## Calculated formation energy, mean nearest-neighbour distance, Young's modulus and maximum zone-centre phonon frequency without LO shift for crystals that contain platinum

Below, the table shows the formation energy, mean nearest-neighbour distance, Young's modulus and maximum zone-centre phonon frequency without LO shift of 14 crystals that contain platinum, as we calculate them with PET-OMat-S in UPET.

```
crystal	structure	formation energy (eV/atom)	mean nearest-neighbour distance (Å)	Young's modulus (GPa)	max. phonon at Γ, no LO shift (cm⁻¹)
Ni3Pd2PtRu2	Pmm2	0.169	2.62	219.87	225.88
Ag2PtIr3	P4mm	0.071	2.74	221.46	192.96
Co3Ni3Pt2	P4mm	-0.076	2.56	246.19	238.71
Fe5Co2PdPt2	P4/mmm	-0.113	2.57	205.08	264.04
TaPt2Mo5	P-4m2	-0.187	2.58	204.67	267.61
Zn3Pt3Sn2	Pmm2	-0.299	2.69	56.97	224.28
NiPtSi4	R-3m	-0.365	2.39	56.72	360.68
Zr4ZnPt	C2/m	-0.451	2.91	108.95	213.26
Ti4NiPt3Si8	Pm	-0.500	2.44	124.33	435.77
PtIrSiGe	P2_1/m	-0.575	2.45	209.34	396.86
PtIrSi	half-Heusler	-0.674	2.46	225.51	349.53
PtIrSi2	Pmn2_1	-0.726	2.42	248.56	445.35
Al2PtRh	C2/m	-0.771	2.60	146.85	319.69
Al6CoPtIr4	P4/mmm	-0.884	2.59	238.95	424.42
```

Crystals with a higher maximum zone-centre phonon frequency without LO shift tend to have a lower formation energy. Compared with Zr4ZnPt, Fe5Co2PdPt2 goes against the trend. It has a higher maximum zone-centre phonon frequency without LO shift, 264.04 cm⁻¹ instead of 213.26 cm⁻¹, and still its formation energy of -0.113 eV/atom is higher than the -0.451 eV/atom of Zr4ZnPt. We find a further exception in Ti4NiPt3Si8 and Al2PtRh. Although Ti4NiPt3Si8 has the higher maximum zone-centre phonon frequency without LO shift (435.77 cm⁻¹ for Ti4NiPt3Si8, 319.69 cm⁻¹ for Al2PtRh), its formation energy of -0.500 eV/atom is higher than the -0.771 eV/atom of Al2PtRh. At 0.169 eV/atom, the formation energy of Ni3Pd2PtRu2 is the highest formation energy in the table. The lowest formation energy belongs to Al6CoPtIr4, with -0.884 eV/atom. With a maximum zone-centre phonon frequency without LO shift of 225.88 cm⁻¹ for Ni3Pd2PtRu2 and 224.28 cm⁻¹ for Zn3Pt3Sn2, the two crystals are almost equal in this respect, yet the formation energy is 0.169 eV/atom for Ni3Pd2PtRu2 and -0.299 eV/atom for Zn3Pt3Sn2. Averaged over the 5 crystals that contain silicon, the formation energy is -0.568 eV/atom. For the remaining crystals, the mean is -0.282 eV/atom.